## Minimum direct gap, surface energy and mean nearest-neighbour distance of films with (11-20) faces

r2SCAN calculations in VASP 6.6.1 gave the minimum direct gap, surface energy and mean nearest-neighbour distance listed here for 11 films with (11-20) faces.

```
crystal	crystal structure	film	minimum direct gap (eV)	surface energy (J/m²)	mean nearest-neighbour distance (Å)
MgCdSeS(11-20)	P3m1	4.2 Å	3.3	0.41	2.4296
CsAsF6(11-20)	R-3	11.1 Å	6.6	0.10	1.9144
Sn2TeSe(11-20)	R-3m	4.3 Å	1.5	0.15	2.8042
Zn2CdSe3(11-20)	P3m1	8.2 Å	2.1	0.35	2.4418
ScGaN2(11-20)	P3m1	6.7 Å	2.4	1.49	1.9329
AlGa2Sb2As(11-20)	P3m1	4.2 Å	1.8	0.47	2.5072
ZnCd4Te5(11-20)	R3m	4.5 Å	2.4	0.22	2.7084
K4HgP2(11-20)	R-3m	11.2 Å	0.9	0.32	2.8514
CdSnPbTe3(11-20)	P3m1	4.4 Å	1.4	0.14	2.9092
KBiS2(11-20)	R-3m	6.2 Å	1.0	0.58	2.8614
Ga2InSbAs2(11-20)	P3m1	8.5 Å	1.2	0.41	2.5230
```

Crystals with a larger mean nearest-neighbour distance mostly have a smaller minimum direct gap. Compare Sn2TeSe(11-20) and Ga2InSbAs2(11-20): the mean nearest-neighbour distance is 2.8042 Å against 2.5230 Å, so larger for Sn2TeSe(11-20), but the minimum direct gap of Sn2TeSe(11-20), 1.5 eV, is larger than the 1.2 eV of Ga2InSbAs2(11-20). With mean nearest-neighbour distance 1.9144 Å for CsAsF6(11-20) and 1.9329 Å for ScGaN2(11-20), the two are close, yet their minimum direct gaps differ clearly: 6.6 eV against 2.4 eV.